Calculations with r2SCAN in the unnamed code gave the electron affinity, band gap and ionisation energy of 15 sheets that contain tin. The table below shows the results.

```
crystal       electron affinity (eV)  band gap (eV)  ionisation energy (eV)
SnS2                             5.2           1.97                     7.1
ZrSnS4                           6.3           0.67                     6.9
HfSnS4                           6.2           0.71                     6.9
Zr3SnS8                          6.5           0.45                     6.9
Hf3SnS8                          6.4           0.52                     6.9
SnSe2                            5.2           1.13                     6.4
MgSnP2S6                         3.8           2.14                     5.9
PtSnSe2S2                        4.8           0.98                     5.8
SnTeSe                           5.2           0.38                     5.6
Sn2BrN                           4.7           0.73                     5.4
Sc2SnTe4                         4.5           0.82                     5.3
SnBi2Te4                         4.3           0.98                     5.3
ZnSn2O3                          2.8           2.43                     5.3
MgSn2O3                          2.6           2.50                     5.1
Sn3BiSb5Te12                     4.2           0.82                     5.0
```

Most crystals with a larger electron affinity show a smaller band gap. SnS2 goes against this tendency when set beside Sn3BiSb5Te12. Its electron affinity is larger (5.2 eV against 4.2 eV). Its band gap is larger (1.97 eV against 0.82 eV).

An additional exception involves SnSe2 and Sc2SnTe4. SnSe2 has a larger electron affinity, with 5.2 eV against 4.5 eV for Sc2SnTe4. Its band gap of 1.13 eV is nevertheless larger than the 0.82 eV of Sc2SnTe4. The band gap of MgSn2O3 is 2.50 eV. This is the largest value in the table. The band gap of SnTeSe is the smallest, at 0.38 eV.